Calculations with optB88-vdW in CP2K 2026.2 gave the mean nearest-neighbour distance, density of states near the Fermi level and work function of 11 films with (110) faces, which are collected in the table.

```
crystal        crystal structure                     film  mean nearest-neighbour distance (Å)  DOS within 0.2 eV of the Fermi level (states/eV per atom)  work function (eV)
Pd(110)                        –   8 Å, Pd at the surface                               2.7334                                                        2.4                4.95
Pd2Pt(110)                     –   8 Å, Pt at the surface                               2.7131                                                        2.3                5.64
LaSc2S3(110)                   –  11 Å, La at the surface                               2.5884                                                        0.7                2.86
Sc2InS3(110)                   –  11 Å, In at the surface                               2.5875                                                        0.3                3.64
LuSc2S3(110)                   –  11 Å, Lu at the surface                               2.5743                                                        0.6                3.27
ScS(110)                       –  11 Å, Sc at the surface                               2.5337                                                        0.5                3.20
AlNi(110)              CsCl type                    8.2 Å                               2.4457                                                        0.5                4.99
TaC(110)               rock salt                    9.5 Å                               2.1673                                                        0.4                4.35
Zr2Ta3C5(110)                  –   8 Å, Zr at the surface                               2.0638                                                        0.3                3.49
Ta3Nb2C5(110)                  –   8 Å, Nb at the surface                               2.0492                                                        0.4                4.34
Ti2Ta3C5(110)                  –   8 Å, Ti at the surface                               2.0172                                                        0.4                3.93
```

No clear connection between the work function and the density of states near the Fermi level is apparent in these data. Averaged over the 4 crystals that contain sulfur, the work function is 3.24 eV, against 4.53 eV for the remaining crystals. Pd(110) and AlNi(110) have nearly the same work function (4.95 eV and 4.99 eV) but clearly different values of density of states near the Fermi level (2.4 states/eV per atom and 0.5 states/eV per atom).